### Worked example: density and mean nearest-neighbour distance of crystals of two elements

For this exercise we take 13 crystals of two elements and tabulate their density and mean nearest-neighbour distance, values that were calculated with r2SCAN+rVV10 using the unnamed code. The mean atomic mass is fixed by the formula, so it is not among the calculated results.

| crystal | structure | density (g/cm³) | mean nearest-neighbour distance (Å) | mean atomic mass (u) |
|---|---|---|---|---|
| SnTe | rock salt | 6.45 | 3.16 | 123.2 |
| Pt3Te4 | R-3m | 10.97 | 2.64 | 156.5 |
| SnSe2 | I4/mcm | 6.02 | 2.63 | 92.2 |
| SnSe2 | Pa-3 | 5.28 | 2.59 | 92.2 |
| ZrS2 | CdI2 type | 3.76 | 2.57 | 51.8 |
| Mn3Ir | P6_3/mmc | 13.11 | 2.43 | 89.3 |
| CaF2 | fluorite | 3.26 | 2.35 | 26.0 |
| SiS2 | CdI2 type | 2.79 | 2.31 | 30.7 |
| HfN | NiAs type | 13.86 | 2.26 | 96.2 |
| HfO2 | P4_2/nmc | 10.61 | 2.06 | 70.2 |
| SnO2 | P4_2/nmc | 7.40 | 2.02 | 50.2 |
| NbF4 | I4/mmm | 4.35 | 1.94 | 33.8 |
| Cu2O | Cmcm | 6.20 | 1.85 | 47.7 |

As a rule, though not without exceptions, a higher mean atomic mass goes together with a larger mean nearest-neighbour distance in this table. HfN and ZrS2 go against this tendency. HfN has the higher mean atomic mass (96.2 u against 51.8 u), yet its mean nearest-neighbour distance is smaller: 2.26 Å against 2.57 Å. Of all the crystals in the table, SnTe has the largest mean nearest-neighbour distance, 3.16 Å, and Cu2O the smallest, 1.85 Å.